Below are 9 crystals of space group P-3m1 that contain nitrogen with their lattice parameter a and minimum direct gap. I computed every value in VASP 6.6.1 at the MS2 level.

```
crystal   a (Å)  minimum direct gap (eV)
Mg2ZnN2  3.4478                     0.95
Mg2CdN2  3.5089                     0.98
Zr2SN2   3.6104                     1.88
SrMg2N2  3.6071                     2.11
CaMg2N2  3.5248                     2.41
Sc2InN3  3.2378                     2.43
Li2SnN2  3.2447                     2.60
Li2ZrN2  3.2681                     2.65
Li2HfN2  3.2222                     2.88
```

The minimum direct gap and the lattice parameter a tend to run against each other: where the minimum direct gap is larger, the lattice parameter a is mostly smaller. Compare SrMg2N2 with Mg2ZnN2. With 2.11 eV against 0.95 eV, SrMg2N2 has a larger minimum direct gap, yet its lattice parameter a of 3.6071 Å is larger than the 3.4478 Å of Mg2ZnN2. Of the crystals in the table, 3 contain lithium. Their mean lattice parameter a is 3.2450 Å, while the others average 3.4895 Å.